Table of computed formation energy, volume per atom and minimum direct gap for crystals that contain niobium

Below we give the formation energy, volume per atom and minimum direct gap for 9 crystals that contain niobium, as calculated with r2SCAN in the unnamed code.

```
crystal,formation energy (eV/atom),volume per atom (Å³),minimum direct gap (eV)
Nb2Se5 (Pbam),-0.56,30.27,0.326
LiNbS3 (R3c),-1.12,19.52,1.281
NbGaPb2O6 (Amm2),-2.06,12.87,2.553
Li2NbSbO6 (P4/m),-2.19,11.21,3.128
Li2Nb2PbO7 (I4/mmm),-2.53,11.84,2.660
Nb2O5 (I4/mmm),-2.72,18.84,1.448
Ba2NbInO6 (P4/mmm),-2.84,14.45,1.808
RbCa2Nb3O10 (P4/mmm),-3.01,14.36,2.532
ScNbO4 (I4_1/a),-3.34,10.93,4.092
```

The order by minimum direct gap is the exact reverse of the order by volume per atom for every crystal in the table.